**Calculated formation energy and net spin moment per atom for crystals of space group P6_3/mmc that contain iron**

Using VASP with PBE, we calculated the formation energy and net spin moment per atom of 13 crystals of space group P6_3/mmc that contain iron. The table summarises these values.

| crystal | formation energy (eV/atom) | net moment per atom (μB) |
|---|---|---|
| Hf9FeRe3Sb | -0.27 | 0.05 |
| BaMg2FeCu8 | 0.00 | 0.00 |
| V2Zn3Fe | 0.13 | 0.00 |
| Ta2Fe3Pd | -0.15 | 0.00 |
| Cd10FeCu3 | 0.10 | 0.15 |
| Zr2Fe3Ni | -0.30 | 0.02 |
| Zr2AlFe3 | -0.39 | 0.56 |
| Lu2FeCo3 | -0.26 | 0.78 |
| LaFe9P5 | -0.62 | 0.00 |
| CaGa9Fe | -0.19 | 0.00 |
| Rb5FeP2 | -0.09 | 0.40 |
| Hf2FeNi3 | -0.40 | 0.00 |
| V4Mn3Fe5 | -0.07 | 0.09 |

The formation energy ranges from -0.62 eV/atom for LaFe9P5 up to 0.13 eV/atom for V2Zn3Fe. Knowing the formation energy of a crystal here tells us little about its net spin moment per atom.